Recorded below are the mean nearest-neighbour distance, elastic constant C13, elastic constant C33 and elastic constant C11 of 6 crystals of space group I4_1/a. Every value was calculated with r2SCAN using the unnamed plane-wave code.

| crystal | mean nearest-neighbour distance (Å) | C13 (GPa) | C33 (GPa) | C11 (GPa) |
|---|---|---|---|---|
| BaWO4 | 1.94 | 44.29 | 85.6 | 99 |
| CaWO4 | 1.90 | 48.49 | 135.2 | 152 |
| GeSnO4 | 1.83 | 126.49 | 208.7 | 404 |
| ZrGeO4 | 1.83 | 140.09 | 321.0 | 421 |
| HfGeO4 | 1.83 | 144.43 | 342.0 | 443 |
| NbO2 | 1.95 | 176.80 | 393.5 | 396 |

The mean nearest-neighbour distance and the elastic constant C11 broadly run against each other: crystals whose mean nearest-neighbour distance is larger mostly have a lower elastic constant C11. The tendency fails for NbO2 relative to BaWO4: the mean nearest-neighbour distance is larger for NbO2 (1.95 Å, as against 1.94 Å), whereas the elastic constant C11 is higher (396 GPa, as against 99 GPa).